### Computed volume per atom and maximum zone-centre phonon frequency without LO shift of crystals of space group P-6m2

I ran rVV10 calculations in the unnamed code for 18 crystals of space group P-6m2, and the table gives their volume per atom and maximum zone-centre phonon frequency without LO shift.

```
crystal,volume per atom (Å³),"max. phonon at Γ, no LO shift (cm⁻¹)"
FeBN2,11.24,1123.36
MnBN2,12.66,1094.16
AlN,12.87,837.58
CrBN2,13.16,1039.96
GaN,14.29,694.23
Al2B2PN3,15.74,1063.93
TaNbS4,19.79,379.86
NbMo2SnS8,20.02,412.17
BeHgS2,20.16,707.83
MoSe2,21.90,330.62
WTeS,22.25,383.09
TiWTe2S2,22.47,385.75
WMoTe4,26.60,271.40
MgCdS2,26.95,344.43
NbMoTe4,27.28,256.74
NbWTe4,27.37,243.55
InSe,30.66,211.35
WSn3Te8,31.25,172.18
```

The volume per atom is largest for WSn3Te8 (31.25 Å³) and smallest for FeBN2 (11.24 Å³). Where the maximum zone-centre phonon frequency without LO shift is higher, the volume per atom is mostly smaller.

The tendency does not hold for Al2B2PN3 and AlN. With 1063.93 cm⁻¹ against 837.58 cm⁻¹, Al2B2PN3 has the higher maximum zone-centre phonon frequency without LO shift, but its volume per atom, 15.74 Å³, is larger than that of AlN, 12.87 Å³. For the crystals that contain nitrogen, 6 in all, the mean volume per atom comes to 13.33 Å³, against 24.73 Å³ for the remaining ones.